Calculated values of density of states near the Fermi level and substitution energy follow for 9 point defects in crystals that contain germanium. Method: r2SCAN+rVV10. Program: unnamed code.

```
crystal      crystal structure                      defect  DOS within 0.4 eV of the Fermi level (states/eV per atom)  substitution energy (eV)
GeSn6C5                   P3m1   N-doped, cell of 36 atoms                                                      0.214                     -0.27
Ni2Ge                 P6_3/mmc  Au-doped, cell of 36 atoms                                                      0.537                      1.17
Ge3Sb2Se6                  R3m  Si-doped, cell of 33 atoms                                                      0.126                      0.10
Ge2Sb2Te5                P-3m1   Y-doped, cell of 36 atoms                                                      0.201                     -3.55
Ge3Bi2Te6                  R3m   I-doped, cell of 33 atoms                                                      0.317                      0.16
Pt2Ge                    P-62m  Au-doped, cell of 27 atoms                                                      0.159                      0.46
FeGe2                   I4/mcm  Sb-doped, cell of 24 atoms                                                      0.413                      0.48
Ti4Co7Ge6                Im-3m  Sn-doped, cell of 34 atoms                                                      0.740                      1.20
Ti3NbSi2Ge2                 Pm  Ga-doped, cell of 32 atoms                                                      0.527                      0.20
```

Sn-doped Ti4Co7Ge6 has the highest substitution energy in the table, at 1.20 eV, and Y-doped Ge2Sb2Te5 the lowest, at -3.55 eV. A higher density of states near the Fermi level tends to go with a higher substitution energy, though not in every case. N-doped GeSn6C5 and Au-doped Pt2Ge are an exception. The density of states near the Fermi level of N-doped GeSn6C5, 0.214 states/eV per atom, exceeds that of Au-doped Pt2Ge, 0.159 states/eV per atom, yet the substitution energy of N-doped GeSn6C5 is lower: -0.27 eV against 0.46 eV. The energies refer to neutral defects and to exchange of atoms with the pure elements.